The density of states near the Fermi level, surface energy and maximum atomic spin moment given here for 12 films with (100) faces are results of PBEsol calculations run in GPAW 26.7.0.

```
crystal         crystal structure    film  DOS within 0.2 eV of the Fermi level (states/eV per atom)  surface energy (J/m²)  max. spin moment of an atom (μB)
Fe4Ni(100)                   C2/m   5.7 Å                                                        1.1                   3.19                               2.8
Fe3Co(100)                   Pmma   5.9 Å                                                        0.9                   2.81                               2.7
Fe3Ni2Pt(100)                Cmmm   3.6 Å                                                        0.9                   2.58                               2.9
FeCo2Ni3(100)                C2/m   6.0 Å                                                        1.2                   2.36                               2.8
InFe2Sb(100)                 P2_1   5.0 Å                                                        0.9                   0.73                               2.4
YMn2GeC(100)                 Cmcm   3.7 Å                                                        0.9                   2.16                               1.7
RbZrFeAs2(100)              I-4m2   6.3 Å                                                        0.6                   0.98                               2.4
FeCoPt(100)                  Imm2   6.6 Å                                                        1.1                   2.47                               2.9
VO2(100)                 P4_2/mnm   9.1 Å                                                        0.4                   0.71                               1.3
CoIr2(100)                   Immm   6.7 Å                                                        1.3                   3.17                               1.6
MnFeGe2(100)                 P2_1  13.9 Å                                                        0.7                   1.67                               2.9
Fe3Co2Ni(100)                Cmmm   5.7 Å                                                        1.0                   2.64                               2.9
```

Most crystals with a higher surface energy also show a higher density of states near the Fermi level. Fe3Co(100) has a higher surface energy than FeCo2Ni3(100), 2.81 J/m² against 2.36 J/m². Its density of states near the Fermi level is nevertheless lower, 0.9 states/eV per atom against 1.2 states/eV per atom.

The tendency likewise fails for MnFeGe2(100) and InFe2Sb(100). With 1.67 J/m², MnFeGe2(100) exceeds InFe2Sb(100) (0.73 J/m²) in surface energy, yet the density of states near the Fermi level of MnFeGe2(100) (0.7 states/eV per atom) is lower than that of InFe2Sb(100) (0.9 states/eV per atom). The highest surface energy in the table belongs to Fe4Ni(100), at 3.19 J/m², and the lowest to VO2(100), at 0.71 J/m². For the 5 crystals that contain cobalt, the mean surface energy is 2.69 J/m², against 1.72 J/m² for the rest.